**Results for sheets that contain tellurium: band gap, electron affinity and ionisation energy**

Collected below are the band gap, electron affinity and ionisation energy of 16 sheets that contain tellurium, obtained from LDA calculations carried out with GPAW. Geometries were taken from an earlier relaxation with rev-vdW-DF2.

| crystal | form | band gap (eV) | electron affinity (eV) | ionisation energy (eV) |
|---|---|---|---|---|
| GeBi2Te4 | parallel, Te over Te | 0.820 | 4.491 | 5.311 |
| PbBi2Te4 | parallel, Te over a deeper Te | 0.522 | 4.742 | 5.264 |
| CrSiTe3 | single layer | 0.380 | 4.811 | 5.191 |
| Sb2Te2Se | 2 layers | 0.166 | 4.949 | 5.115 |
| W2Te3Se | 2 layers | 1.007 | 4.089 | 5.096 |
| MoTe2 | parallel, Te over Te | 1.039 | 4.035 | 5.074 |
| Sb4Te5Se | 2 layers | 0.291 | 4.769 | 5.060 |
| Ge2Bi3SbTe8 | 2 layers | 0.508 | 4.533 | 5.042 |
| WTe2 | turned 180°, Te over a hollow | 1.075 | 3.891 | 4.966 |
| GeSnBi4Te8 | 2 layers | 0.553 | 4.356 | 4.909 |
| WTeSe | 2 layers | 1.117 | 3.790 | 4.907 |
| GeSnTeSe | 2 layers | 0.641 | 4.257 | 4.897 |
| Ge4TeSe3 | single layer | 0.989 | 3.712 | 4.701 |
| GeSnTe2 | single layer | 0.765 | 3.914 | 4.679 |
| SnTe | 2 layers | 0.202 | 4.135 | 4.337 |
| Sn2TeSe | single layer | 0.406 | 3.824 | 4.231 |

The largest electron affinity in the table, 4.949 eV, belongs to Sb2Te2Se, whereas Ge4TeSe3 has the smallest, 3.712 eV. Where the electron affinity is larger, the band gap is usually smaller. The tendency is not without exceptions. Thus GeBi2Te4 has a larger electron affinity than Sn2TeSe (4.491 eV against 3.824 eV), yet its band gap is larger: 0.820 eV compared with 0.406 eV. Averaged over the 3 crystals that contain antimony, the electron affinity is 4.750 eV, whereas the others average 4.157 eV. Similar as they are in electron affinity (3.790 eV for WTeSe, 3.824 eV for Sn2TeSe), these two crystals are far apart in band gap (1.117 eV and 0.406 eV).